## Table of mean nearest-neighbour distance and density for crystals of space group I-42m

For 11 crystals of space group I-42m, the mean nearest-neighbour distance and density were calculated with optB88-vdW, using SIESTA 5.4.2. The results are given in the table below. The mean atomic mass is given by the formula of each crystal and does not come from the calculations.

\begin{tabular}{lrrr}
\hline
crystal & mean atomic mass (u) & mean nearest-neighbour distance (Å) & density (g/cm³) \\
\hline
Hf3TiO8 & 59.28 & 1.985 & 8.884 \\
ScTi2AuO6 & 43.37 & 2.054 & 6.498 \\
SrCaRu2O6 & 42.58 & 2.096 & 5.872 \\
CaRu2PbO6 & 54.54 & 2.104 & 7.431 \\
Cu2HgSnS4 & 71.83 & 2.393 & 5.323 \\
Mg2ScCuS4 & 35.67 & 2.404 & 2.652 \\
Mg2InAgSe4 & 73.40 & 2.612 & 4.367 \\
ZnCu2SiTe4 & 91.37 & 2.619 & 5.390 \\
Zn2GaCuTe4 & 96.80 & 2.627 & 5.590 \\
Ca2InAgSe4 & 77.34 & 2.700 & 4.038 \\
NaMn2InTe4 & 94.76 & 2.775 & 4.569 \\
\hline
\end{tabular}

The mean nearest-neighbour distance broadly follows the mean atomic mass: where the mean atomic mass is higher, the mean nearest-neighbour distance is mostly larger too. An exception is found in Hf3TiO8 and Mg2ScCuS4: although the mean atomic mass of Hf3TiO8 is higher (59.28 u against 35.67 u), its mean nearest-neighbour distance is smaller than that of Mg2ScCuS4 (1.985 Å against 2.404 Å). The largest mean nearest-neighbour distance in the table belongs to NaMn2InTe4, at 2.775 Å, and the smallest to Hf3TiO8, at 1.985 Å.